### A computational survey of band gap, Debye temperature and shear modulus in crystals of space group Cm

Using the unnamed code at the PBEsol level, we have calculated the band gap, Debye temperature and shear modulus of 19 crystals of space group Cm. The results are collected in the table below.

| crystal | band gap (eV) | elastic Debye temperature (K) | shear modulus (GPa) |
|---|---|---|---|
| Cu4SiGeTe6 | 0.00 | 226.56 | 24 |
| CdCu2PbTeS3 | 0.00 | 204.65 | 18 |
| In4SbAsP2 | 0.00 | 243.89 | 26 |
| Zr3HfSi8 | 0.00 | 546.62 | 102 |
| V2Mo2Si7Ge | 0.00 | 711.79 | 155 |
| Si7Ge4Sn | 0.00 | 429.19 | 51 |
| Ge3Sn3Te3SeS2 | 0.19 | 244.69 | 28 |
| CdCu2SiTe3Se | 0.29 | 226.10 | 24 |
| Cu2HgSiTeSeS2 | 0.30 | 242.58 | 25 |
| Al5Ga3As4P4 | 0.38 | 396.88 | 41 |
| Cd6SeS5 | 0.90 | 212.30 | 17 |
| B6PN5 | 1.05 | 1611.28 | 295 |
| Al3Ga5As4P4 | 1.25 | 395.31 | 46 |
| Mg2Cd2Se3S | 1.43 | 211.74 | 15 |
| Al3GaTe2S4 | 1.89 | 266.69 | 20 |
| CuAg2SeC3S2N3 | 1.89 | 204.12 | 9 |
| ScAl2InO6 | 3.22 | 450.93 | 42 |
| Mg2Zr3TiO10 | 3.39 | 537.10 | 61 |
| La2SiGeO7 | 4.27 | 324.46 | 28 |

B6PN5 shows the highest Debye temperature of the set (1611.28 K). At the other end lies CuAg2SeC3S2N3, with 204.12 K. A higher Debye temperature is, for the most part, accompanied by a higher shear modulus. Comparing Al3GaTe2S4 with Cu2HgSiTeSeS2 illustrates a departure from the trend. With a Debye temperature of 266.69 K against 242.58 K, Al3GaTe2S4 might be expected to follow the pattern, yet its shear modulus of 20 GPa is lower than the 25 GPa found for Cu2HgSiTeSeS2. Among the 4 crystals that contain phosphorus, the mean Debye temperature is 661.84 K. The remaining crystals have a mean of 335.97 K.